The band gap and ionisation energy shown below for 10 films with (10-10) faces were calculated with PBEsol, with every run done in GPAW. The atomic positions and cell shapes had already been relaxed with r2SCAN, not with the method used for these calculations.

```
crystal           crystal structure             film  band gap (eV)  ionisation energy (eV)
BN(10-10)                  wurtzite            4.4 Å           4.38                    5.74
SiC(10-10)                 wurtzite  5.3 Å, H-capped           3.48                    4.94
CsCdBr3(10-10)             P6_3/mmc            6.6 Å           3.19                    5.78
ZnSe(10-10)                wurtzite            6.9 Å           1.90                    5.76
MgCd5SeS5(10-10)               P31m           12.4 Å           1.75                    6.18
Cd3TeSe2(10-10)              P6_3mc            7.6 Å           1.13                    5.42
HgSe(10-10)                  P3_121            6.2 Å           1.07                    5.57
ZnHgS2(10-10)                P6_3mc            6.8 Å           0.98                    5.64
ZnO(10-10)                 wurtzite           11.4 Å           0.86                    5.82
KBiS2(10-10)                   R-3m            7.2 Å           0.16                    4.40
```

Set against the ionisation energy, the band gap of these crystals shows no evident trend. Although the ionisation energy of BN(10-10) (5.74 eV) is close to that of ZnSe(10-10) (5.76 eV), their band gap differs clearly, at 4.38 eV and 1.90 eV.